# Crystals of space group Cm: band gaps

Calculated data: band gaps of 9 crystals of space group Cm. Method: rVV10. Program: VASP 6.6.1. Structures were relaxed with PBEsol before these calculations. Unlike the other columns, the mean atomic mass is derived from the formula. Some of these crystals exist only on paper. Calculations of this kind cannot tell which ones can be made.

```
crystal     band gap (eV)  mean atomic mass (u)
SiGeSn                0.0                    73
AlBSbAs               0.0                    59
BaSrTi2O6             1.9                    42
In6SbAsP4             0.0                    84
AlGaSbAs              0.2                    73
ZnCdHg4Se6            0.0                   121
Al6SbAsP4             1.1                    40
Ga6SbAsP4             0.7                    62
SiGe                  0.5                    50
```

Band gap and mean atomic mass tend to move in opposite directions. Where the band gap is larger, the mean atomic mass is mostly lower. An example that breaks the trend is AlGaSbAs, whose band gap of 0.2 eV is larger than the 0.0 eV of AlBSbAs, but whose mean atomic mass of 73 u is higher than the 59 u of AlBSbAs. The series Al6SbAsP4 1.1 eV, Ga6SbAsP4 0.7 eV, In6SbAsP4 0.0 eV replaces one element by the next one down its group. The band gap decreases every time.